Below are the minimum optical phonon frequency and minimum direct gap of 12 crystals of three elements. They were calculated, not measured. The method was revPBE+D3, and the program was SIESTA 5.4.2.

```
crystal            min. optical phonon at Γ (cm⁻¹)  minimum direct gap (eV)
AlGaO3 (R3c)                                 183.5                    3.788
MgSiN2 (I-42d)                               300.2                    3.732
Sr2CaO3 (P-3m1)                              100.8                    3.606
RbLuSe2 (R-3m)                                64.7                    2.781
MgZnO2 (Pmn2_1)                              100.7                    2.004
Zn2SeS (P-4m2)                                70.8                    1.998
Al5SbP4 (I-4)                                119.5                    1.728
SrSnO3 (Imma)                                 65.3                    1.522
Al5BiP4 (I-4)                                 99.9                    1.498
MgSiAs2 (I-42d)                               77.6                    1.294
Zn2CdTe3 (C222_1)                             21.6                    1.213
Ga2TeSe (R3m)                                 46.0                    0.350
```

No crystal in the table exceeds the minimum direct gap of AlGaO3, which is 3.788 eV. None falls below that of Ga2TeSe, which is 0.350 eV. In most pairs of crystals, the one with the larger minimum direct gap also has the higher minimum optical phonon frequency. An exception appears with RbLuSe2 and Al5BiP4. With 2.781 eV, RbLuSe2 has the larger minimum direct gap, while Al5BiP4 has 1.498 eV. The minimum optical phonon frequency of RbLuSe2, 64.7 cm⁻¹, is lower than the 99.9 cm⁻¹ of Al5BiP4. AlGaO3 and MgSiN2 are close in minimum direct gap, with 3.788 eV and 3.732 eV. They are far apart in minimum optical phonon frequency, with 183.5 cm⁻¹ and 300.2 cm⁻¹.